# Elastic constant C12, c-axis phonon-limited resistivity at 300 K and density for a set of crystals of three elements

Below are 17 crystals of three elements with their elastic constant C12, c-axis phonon-limited resistivity at 300 K and density. I computed every value in the unnamed code at the PBEsol level.

<table>
<tr><th>crystal</th><th>structure</th><th>C12 (GPa)</th><th>c-axis phonon-limited resistivity at 300 K (μΩ cm)</th><th>density (g/cm³)</th></tr>
<tr><td>TaAl3Ru2</td><td>P4mm</td><td>123.07</td><td>93.5</td><td>8.988</td></tr>
<tr><td>AlGaRu2</td><td>P4/mmm</td><td>167.58</td><td>8.6</td><td>9.353</td></tr>
<tr><td>Zr2RuB</td><td>P6_3/mmc</td><td>137.17</td><td>62.9</td><td>7.657</td></tr>
<tr><td>TiTaMo2</td><td>P4mm</td><td>152.20</td><td>18.7</td><td>10.950</td></tr>
<tr><td>Ta3MoN4</td><td>P-6m2</td><td>199.84</td><td>28.2</td><td>13.804</td></tr>
<tr><td>V2SnC</td><td>P6_3/mmc</td><td>59.38</td><td>41.9</td><td>7.342</td></tr>
<tr><td>LaSi2Ge2</td><td>P-3m1</td><td>72.87</td><td>41.2</td><td>5.369</td></tr>
<tr><td>Y2Sc2O</td><td>P4/mmm</td><td>39.19</td><td>40.6</td><td>4.523</td></tr>
<tr><td>ZrCo2Si2</td><td>I4/mmm</td><td>131.83</td><td>7.3</td><td>6.703</td></tr>
<tr><td>TaVC</td><td>P3m1</td><td>149.22</td><td>22.9</td><td>11.093</td></tr>
<tr><td>TaCo2Ru</td><td>P4/mmm</td><td>253.77</td><td>13.9</td><td>13.249</td></tr>
<tr><td>Hf2Nb2C3</td><td>I4/mmm</td><td>150.72</td><td>39.0</td><td>10.502</td></tr>
<tr><td>TiTaCo6</td><td>P-6m2</td><td>187.36</td><td>17.7</td><td>10.693</td></tr>
<tr><td>In2Ni3Au</td><td>P6/mmm</td><td>124.87</td><td>12.7</td><td>10.213</td></tr>
<tr><td>TaSiC2</td><td>P6_3mc</td><td>118.79</td><td>19.3</td><td>7.948</td></tr>
<tr><td>Al3Cu2Ru</td><td>P4/mmm</td><td>124.97</td><td>9.7</td><td>6.569</td></tr>
<tr><td>Mo2AsN</td><td>P-6m2</td><td>140.07</td><td>19.4</td><td>9.245</td></tr>
</table>

- Most crystals with a higher elastic constant C12 also come out with a higher density.
- Compare AlGaRu2 with TaVC. With 167.58 GPa against 149.22 GPa, AlGaRu2 has a higher elastic constant C12, yet its density of 9.353 g/cm³ is lower than the 11.093 g/cm³ of TaVC.
- For the 3 crystals that contain cobalt, the elastic constant C12 averages 190.99 GPa, against 125.71 GPa for the remaining ones.